## Calculated values of net spin moments per atom across crystals of two elements

Using LDA as implemented in FLEUR MaX-R8.1, we computed the net spin moments per atom of 17 crystals of two elements. The table below summarizes these values. The crystal structures used here had been relaxed beforehand with a different method, PBE. Unlike the other columns, the mean atomic mass comes from the formula rather than from the calculations.

| crystal | structure | net moment per atom (μB) | mean atomic mass (u) |
|---|---|---|---|
| CoRh | CsCl type | 1.457 | 81 |
| CoAg | CsCl type | 0.814 | 83 |
| NiIr | Imma | 0.000 | 125 |
| VPd3 | I4/mmm | 0.000 | 93 |
| GaRu3 | P6_3/mmc | 0.000 | 93 |
| CrTe | NiAs type | 0.000 | 90 |
| CoRh | WC type | 1.114 | 81 |
| MnGa | CsCl type | 0.000 | 62 |
| Ni3Pt | Fm-3m | 0.000 | 93 |
| Ni7Pd | Pmmm | 0.582 | 65 |
| CuRh | Pmma | 0.064 | 83 |
| Fe4C | Pm-3m | 1.558 | 47 |
| FeNi | CsCl type | 1.688 | 57 |
| TiCu | NiAs type | 0.264 | 56 |
| MnAl | P4/mmm | 1.109 | 41 |
| EuCu | CsCl type | 3.520 | 108 |
| FePt | P4/mmm | 1.590 | 125 |

The 3 crystals that contain iron have a mean net spin moment per atom of 1.612 μB, while the others average 0.637 μB. Within this table, the mean atomic mass and the net spin moment per atom show no clear relation to each other.